## Calculated band gap and effective electron mass of crystals that contain bismuth

The table below lists the band gap and effective electron mass of 16 crystals that contain bismuth, calculated with r2SCAN+rVV10 in VASP 6.6.1. Structural relaxation preceded these calculations and was performed with PBE+D3(BJ).

```json
[
  {"crystal": "BiSCl", "structure": "Pnma", "band gap (eV)": 2.06, "electron mass (mₑ)": 0.732},
  {"crystal": "BiSbBr6", "structure": "R3", "band gap (eV)": 2.64, "electron mass (mₑ)": 0.673},
  {"crystal": "BiSbI6", "structure": "R3", "band gap (eV)": 2.38, "electron mass (mₑ)": 0.525},
  {"crystal": "Sc2Bi2Te3S3", "structure": "Cm", "band gap (eV)": 0.94, "electron mass (mₑ)": 0.504},
  {"crystal": "LaBiO3", "structure": "Pmm2", "band gap (eV)": 1.42, "electron mass (mₑ)": 0.375},
  {"crystal": "BiSbS2I2", "structure": "Pmn2_1", "band gap (eV)": 1.82, "electron mass (mₑ)": 0.353},
  {"crystal": "Bi4TeSe4O", "structure": "Cm", "band gap (eV)": 0.38, "electron mass (mₑ)": 0.293},
  {"crystal": "BiSbSe2I2", "structure": "Pmc2_1", "band gap (eV)": 1.65, "electron mass (mₑ)": 0.288},
  {"crystal": "Y2Bi2Te3Se3", "structure": "Cm", "band gap (eV)": 1.14, "electron mass (mₑ)": 0.256},
  {"crystal": "Bi3Sb4AsTe6Se6", "structure": "Pm", "band gap (eV)": 0.31, "electron mass (mₑ)": 0.230},
  {"crystal": "BiI", "structure": "C2/m", "band gap (eV)": 0.83, "electron mass (mₑ)": 0.174},
  {"crystal": "InBi2SbSe6", "structure": "R3m", "band gap (eV)": 0.46, "electron mass (mₑ)": 0.169},
  {"crystal": "Bi2Sb2Te2Se3S", "structure": "R3m", "band gap (eV)": 0.66, "electron mass (mₑ)": 0.155},
  {"crystal": "Bi2Sb2Te2Se3S", "structure": "Cm", "band gap (eV)": 0.69, "electron mass (mₑ)": 0.153},
  {"crystal": "Bi2TeSe2", "structure": "R-3m", "band gap (eV)": 0.78, "electron mass (mₑ)": 0.139},
  {"crystal": "BiSbSe3", "structure": "C2/m", "band gap (eV)": 0.35, "electron mass (mₑ)": 0.130}
]
```

The band gap ranges from 0.31 eV for Bi3Sb4AsTe6Se6 to 2.64 eV for BiSbBr6. Crystals with a larger effective electron mass tend to have a larger band gap as well. Bi3Sb4AsTe6Se6 and Bi2TeSe2 run against this tendency. Bi3Sb4AsTe6Se6 has the larger effective electron mass of the two (0.230 mₑ and 0.139 mₑ), while its band gap is smaller (0.31 eV and 0.78 eV). Of the crystals in the table, 9 contain selenium. Their mean band gap is 0.71 eV, against 1.73 eV for the others. Bi4TeSe4O and BiSbSe2I2 have nearly the same effective electron mass, 0.293 mₑ and 0.288 mₑ, but clearly different values of band gap, 0.38 eV and 1.65 eV.